In the following table, 7 crystals of two elements are compared by their density of states near the Fermi level and bulk modulus, as calculated with r2SCAN in the unnamed code.

| crystal | structure | DOS within 0.2 eV of the Fermi level (states/eV per atom) | bulk modulus (GPa) |
|---|---|---|---|
| InSb | rock salt | 0.610 | 55.1 |
| ThSe | rock salt | 0.697 | 106.6 |
| LuAu2 | cubic Laves | 0.677 | 125.4 |
| SnB3 | R-3m | 0.225 | 134.3 |
| NbAs | NiAs type | 0.494 | 156.4 |
| MoP | NiAs type | 0.415 | 226.2 |
| HfC | rock salt | 0.121 | 245.8 |

As a rule, though with some exceptions, the bulk modulus is lower for crystals whose density of states near the Fermi level is higher. Against this tendency, the bulk modulus of ThSe is higher than that of InSb, 106.6 GPa as opposed to 55.1 GPa, even though ThSe has the higher density of states near the Fermi level of the two (0.697 states/eV per atom as opposed to 0.610 states/eV per atom). Of the crystals listed, ThSe has the highest density of states near the Fermi level, at 0.697 states/eV per atom, and HfC has the lowest, at 0.121 states/eV per atom.